For 14 crystals of space group I-4m2 that contain selenium, the elastic constant C33 and lattice parameter a were calculated at the Stillinger-Weber level using LAMMPS. The results are collected in the following table.

```
crystal     C33 (GPa)  a (Å)
Zn7Se2S5          116  3.883
Zn5Se2S3          109  3.905
ZnCd2Se2S          94  4.140
Cd7Se2S5          101  4.166
Hg5SeS4            87  4.171
Cd2HgSeS2          95  4.183
Hg7Se2S5           85  4.184
Hg3SeS2            84  4.191
Zn3Te2Se           91  4.199
Cd2HgSe2S          87  4.223
Zn2HgTe2Se         83  4.240
ZnCd2Te2Se         73  4.384
Cd2HgTe2Se         68  4.457
Hg5Te4Se           59  4.513
```

At one end of the elastic constant C33 range stands Zn7Se2S5 with 116 GPa. At the other end stands Hg5Te4Se with 59 GPa. As a rule, though not without exception, a crystal with a larger lattice parameter a has a lower elastic constant C33. Compare Zn3Te2Se and Hg7Se2S5: the lattice parameter a is 4.199 Å for Zn3Te2Se and 4.184 Å for Hg7Se2S5, so Zn3Te2Se has the larger lattice parameter a. Its elastic constant C33, however, is higher: 91 GPa against 85 GPa. The series Zn7Se2S5 116 GPa, Cd7Se2S5 101 GPa, Hg7Se2S5 85 GPa varies only one element down a group of the periodic table. The elastic constant C33 falls at every step.